Values of maximum atomic spin moment and Fermi velocity are given for 6 crystals of space group R-3m that contain oxygen. They were obtained from PBE calculations run in SIESTA 5.4.2. All calculations use structures previously relaxed with PBEsol. The mean atomic mass is fixed by the formula and does not depend on the calculations.

```
crystal  max. spin moment of an atom (μB)  mean atomic mass (u)  mean Fermi velocity (×10⁵ m/s)
MgCuO2                              0.585                    30                             1.3
CrAgO2                              2.235                    48                             1.7
MgCrO2                              2.447                    27                             2.6
MgCoO2                              2.548                    29                             1.4
CdCoO2                              2.585                    51                             1.0
MgFeO2                              3.537                    28                             2.4
```

MgCrO2 has the highest Fermi velocity in the table, 2.6 ×10⁵ m/s. The lowest is that of CdCoO2, 1.0 ×10⁵ m/s. Crystals with a higher Fermi velocity tend to have a lower mean atomic mass. The trend does not hold for CrAgO2 relative to MgCuO2: Fermi velocity 1.7 ×10⁵ m/s against 1.3 ×10⁵ m/s, mean atomic mass 48 u against 30 u. The crystal with the higher Fermi velocity thus has the higher mean atomic mass.